**Calculated degree of spin polarisation near the Fermi level, Poisson's ratio and lattice parameter a of crystals of the CsCl type**

We calculated the degree of spin polarisation near the Fermi level, Poisson's ratio and lattice parameter a of 6 crystals of the CsCl type with PBEsol in VASP, and the table summarizes the results.

```
crystal	degree of spin polarisation (%)	Poisson's ratio	a (Å)
NiCu	38	0.40	2.79
CuRh	19	0.39	2.93
MnRh	76	0.30	2.99
InCo	32	0.34	3.08
CoSn	61	0.44	3.10
MnAu	50	0.38	3.14
```

The Poisson's ratio and the degree of spin polarisation near the Fermi level do not appear to be related in any clear way for these crystals. CoSn has the highest Poisson's ratio in the table (0.44), and MnRh the lowest (0.30).